Elastic constant C11 and Young's modulus of crystals that contain nitrogen, calculated values

Using VASP with PBE+rVV10L, the elastic constant C11 and Young's modulus were calculated for 8 crystals that contain nitrogen, and the results are collected below.

| crystal | structure | C11 (GPa) | Young's modulus (GPa) |
|---|---|---|---|
| InN | rock salt | 264.15 | 243 |
| Ti3InN4 | Pm-3m | 426.78 | 339 |
| ScN | rock salt | 404.92 | 380 |
| AlN | rock salt | 433.00 | 511 |
| GaN | zinc blende | 255.95 | 258 |
| AlBAsN | R3m | 329.43 | 250 |
| TiN | rock salt | 603.38 | 467 |
| KMgScN2 | P-4m2 | 124.61 | 57 |

Of all entries, the elastic constant C11 is highest for TiN, at 603.38 GPa, and lowest for KMgScN2, at 124.61 GPa. The table shows a tendency for elastic constant C11 and Young's modulus to increase together: where the elastic constant C11 is higher, the Young's modulus is mostly higher. InN and GaN run against this tendency. The elastic constant C11 of InN is higher (264.15 GPa against 255.95 GPa), yet its Young's modulus is lower (243 GPa against 258 GPa).